Crystals that contain molybdenum: mean nearest-neighbour distance and Young's modulus

I ran PET-OMat-S calculations in UPET for 8 crystals that contain molybdenum, and the table collects the resulting mean nearest-neighbour distance and Young's modulus.

```
crystal          mean nearest-neighbour distance (Å)  Young's modulus (GPa)
W3Mo5N8 (P3m1)                                  2.17                    520
ZrHfMo4N6 (R3)                                  2.20                    389
Al2MoO6 (P-31m)                                 1.91                    387
TaAgIrMo (Pmm2)                                 2.80                    152
TiMo3 (Pm-3n)                                   2.60                    232
W4Mo3 (C2/m)                                    2.75                    341
WMoAs2P2 (Cm)                                   2.38                    249
NiPtMo2 (Pmmm)                                  2.59                    267
```

Of all the crystals in the table, TaAgIrMo has the largest mean nearest-neighbour distance, 2.80 Å. The smallest mean nearest-neighbour distance, 1.91 Å, belongs to Al2MoO6. As a rule of thumb, the Young's modulus and the mean nearest-neighbour distance pull in opposite directions here: where the Young's modulus is higher, the mean nearest-neighbour distance tends to be smaller. W4Mo3 and WMoAs2P2 break the pattern. With 341 GPa, W4Mo3 has the higher Young's modulus (against 249 GPa for WMoAs2P2), while its mean nearest-neighbour distance of 2.75 Å is larger than the 2.38 Å of WMoAs2P2.